What follows is a table of density and volume per atom for 14 crystals of space group P-42_1m, computed with the chgnet package at the CHGNet 0.3.0 level. No calculation is needed for the mean atomic mass, which is obtained from the composition given by the formula.

```
crystal	density (g/cm³)	mean atomic mass (u)	volume per atom (Å³)
AlPO4	4.1	20.33	8.210
TiVO4	4.3	27.13	10.508
NbAlO4	4.6	30.65	11.104
NbVO4	5.0	34.64	11.575
SiGeO4	5.1	27.45	8.854
AlSbO4	5.5	35.46	10.718
SnSiO4	5.7	35.13	10.146
GeSnO4	6.3	42.56	11.154
WO3	6.6	57.96	14.492
TaAlO4	6.9	45.32	10.968
HfTiO4	6.9	48.39	11.668
WSiO4	7.6	45.99	10.100
TaNbO4	7.7	56.31	12.157
IrWO4	10.5	73.34	11.579
```

Of all entries, WO3 has the largest volume per atom, at 14.492 Å³, while AlPO4 has the smallest volume per atom, at 8.210 Å³. The volumes per atom and mean atomic masses in the table broadly rise together, so that a crystal with a larger volume per atom usually also has a higher mean atomic mass. An example that runs the other way is NbAlO4, whose volume per atom of 11.104 Å³ is larger than the 10.100 Å³ of WSiO4, while its mean atomic mass, 30.65 u, is lower than the 45.99 u found for WSiO4. The 3 crystals that contain silicon have a mean volume per atom of 9.700 Å³, compared with 11.285 Å³ for the rest.